Crystals of two elements: densities of states near the Fermi level

For a first look at crystals of two elements, the table shows the densities of states near the Fermi level of 12 of them, as calculated with PBE in GPAW. Keep in mind that the structures were first relaxed with PBEsol, and only then were the values calculated with another method. You do not need a calculation for the mean atomic mass: it comes straight from the formula.

| crystal | structure | DOS within 0.2 eV of the Fermi level (states/eV per atom) | mean atomic mass (u) |
|---|---|---|---|
| TiP2 | P6/mmm | 0.8 | 37 |
| Cu5Ir | C2/m | 0.6 | 85 |
| NiGe | NiAs type | 0.5 | 66 |
| Fe3Co | Pmm2 | 1.4 | 57 |
| NbW7 | P2/m | 0.4 | 172 |
| TiB2 | P6/mmm | 0.1 | 23 |
| ZrNi | Cmcm | 0.7 | 75 |
| NbC | P3m1 | 0.8 | 52 |
| ZrNi3 | P6_3/mmc | 0.3 | 67 |
| VS2 | rutile | 0.8 | 38 |
| Al5Co | P2/m | 0.4 | 32 |
| MgSb2 | P2_1/m | 0.3 | 89 |

For this set of crystals, there is no clear link between the mean atomic mass and the density of states near the Fermi level.